Calculated formation energy and net spin moment per atom of crystals of three elements

For 18 crystals of three elements I computed the formation energy and net spin moment per atom with PBEsol. The calculations were carried out in the unnamed plane-wave code, and the table summarizes the results.

| crystal | structure | formation energy (eV/atom) | net moment per atom (μB) |
|---|---|---|---|
| NbRuO4 | Cmmm | −1.872 | 0.00 |
| CoNi2Pd2 | R3m | 0.082 | 0.76 |
| ThCrSe3 | Cmcm | −1.145 | 0.68 |
| MgGa6Co6 | P6/mmm | −0.238 | 0.25 |
| CrIr3Si4 | R3 | −0.523 | 0.09 |
| Fe7Co4Ni3 | P4/mmm | 0.032 | 1.99 |
| Mg4CoNi | C222 | −0.013 | 0.13 |
| MnCoNi6 | P4/mmm | −0.032 | 1.09 |
| In2Co3O2 | R-3m | −0.526 | 0.09 |
| TiVO4 | P2_12_12_1 | −2.758 | 0.17 |
| VSbO4 | I-4m2 | −1.761 | 0.31 |
| MnFe2Ni3 | C2/m | −0.007 | 1.50 |
| CeTl3F6 | Fm-3m | −2.446 | 0.08 |
| Fe12PdPt3 | I4/mmm | 0.000 | 2.01 |
| FeCoPt2 | R3m | −0.011 | 1.27 |
| LuCrO3 | Pnma | −2.823 | 0.60 |
| Co3Ni2Cu3 | P2/m | 0.114 | 0.74 |
| ScCrH2 | Pmmm | −0.148 | 0.54 |

The formation energy ranges from −2.823 eV/atom for LuCrO3 to 0.114 eV/atom for Co3Ni2Cu3. As a rule, though not without exception, a crystal with a higher formation energy also has a larger net spin moment per atom here. The trend breaks down for CrIr3Si4 relative to LuCrO3. Its formation energy is higher, at −0.523 eV/atom against −2.823 eV/atom, but its net spin moment per atom is smaller, at 0.09 μB against 0.60 μB. A further exception is found for Mg4CoNi and ThCrSe3: Mg4CoNi has the higher formation energy (−0.013 eV/atom against −1.145 eV/atom), yet its net spin moment per atom of 0.13 μB is smaller than the 0.68 μB of ThCrSe3. Averaged over the 5 crystals that contain oxygen, the formation energy is −1.948 eV/atom. For the other crystals the mean is −0.333 eV/atom.